### Worked example: maximum atomic spin moment and band gap on the k-point mesh for crystals of three elements

Below are 7 crystals of three elements. Their maximum atomic spin moment and band gap on the k-point mesh were computed at the r2SCAN level with VASP 6.6.1. The crystal structures were relaxed beforehand with PBE+U. Zero stands for any gap under 0.1 eV. The mean atomic masses require no calculation. They are taken from the formulas.

```
crystal   structure  max. spin moment of an atom (μB)  gap on the k-point mesh (eV)  mean atomic mass (u)
Mn3Zn2O8       C2/m                               3.0                           1.7                 32.58
Mn2CoO5        Amm2                               3.2                           0.0                 31.10
Co2Ag2O3     P2_1/c                               2.6                           0.0                 54.51
CsMn2O3        R-3m                               4.5                           0.0                 48.46
KVF5         Pmc2_1                               1.0                           1.0                 26.43
K2Cr8O17       C2/m                               2.4                           0.0                 28.38
Ni3AsF12      Im-3m                               1.6                           0.0                 29.94
```

The maximum atomic spin moment and the mean atomic mass go roughly hand in hand here. A larger maximum atomic spin moment generally comes with a higher mean atomic mass. Mn2CoO5 and Co2Ag2O3 run against this tendency. Although Mn2CoO5 has the larger maximum atomic spin moment (3.2 μB, compared with 2.6 μB for Co2Ag2O3), its mean atomic mass of 31.10 u is lower than the 54.51 u of Co2Ag2O3.